Films with (010) faces, calculated work function, surface energy, density of states near the Fermi level and mean nearest-neighbour distance

This page collects calculated work function, surface energy, density of states near the Fermi level and mean nearest-neighbour distance for 7 films with (010) faces. The calculations used PBE in VASP 6.6.1.

```json
[
  {"crystal": "NiPdSiGe(010)", "crystal structure": "Pmn2_1", "film": "5.7 Å", "work function (eV)": 4.7, "surface energy (J/m²)": 1.22, "DOS within 0.2 eV of the Fermi level (states/eV per atom)": 0.6, "mean nearest-neighbour distance (Å)": 2.3775},
  {"crystal": "ScTiN2(010)", "crystal structure": "Pmmn", "film": "4.4 Å", "work function (eV)": 2.3, "surface energy (J/m²)": 1.26, "DOS within 0.2 eV of the Fermi level (states/eV per atom)": 0.4, "mean nearest-neighbour distance (Å)": 2.0890},
  {"crystal": "ZrNbZn2(010)", "crystal structure": "Amm2", "film": "4.7 Å", "work function (eV)": 3.5, "surface energy (J/m²)": 1.47, "DOS within 0.2 eV of the Fermi level (states/eV per atom)": 0.8, "mean nearest-neighbour distance (Å)": 2.6105},
  {"crystal": "Ni2SiGe(010)", "crystal structure": "Pmn2_1", "film": "10.7 Å", "work function (eV)": 4.6, "surface energy (J/m²)": 1.63, "DOS within 0.2 eV of the Fermi level (states/eV per atom)": 0.5, "mean nearest-neighbour distance (Å)": 2.3317},
  {"crystal": "PtIrSi2(010)", "crystal structure": "Pmc2_1", "film": "6.1 Å", "work function (eV)": 3.8, "surface energy (J/m²)": 1.76, "DOS within 0.2 eV of the Fermi level (states/eV per atom)": 0.4, "mean nearest-neighbour distance (Å)": 2.3364},
  {"crystal": "TiMo2(010)", "crystal structure": "Fmmm", "film": "9.1 Å", "work function (eV)": 4.5, "surface energy (J/m²)": 2.36, "DOS within 0.2 eV of the Fermi level (states/eV per atom)": 1.1, "mean nearest-neighbour distance (Å)": 2.6885},
  {"crystal": "W3Mo(010)", "crystal structure": "Immm", "film": "6.8 Å", "work function (eV)": 4.8, "surface energy (J/m²)": 3.24, "DOS within 0.2 eV of the Fermi level (states/eV per atom)": 0.9, "mean nearest-neighbour distance (Å)": 2.6931}
]
```

W3Mo(010) has the largest mean nearest-neighbour distance here (2.6931 Å). ScTiN2(010) has the smallest (2.0890 Å). The mean nearest-neighbour distance tends to follow the density of states near the Fermi level. Higher values of one mostly come with higher values of the other. Ni2SiGe(010) breaks the pattern when set beside PtIrSi2(010). Its density of states near the Fermi level is higher (0.5 states/eV per atom against 0.4 states/eV per atom). Its mean nearest-neighbour distance, however, is smaller (2.3317 Å against 2.3364 Å).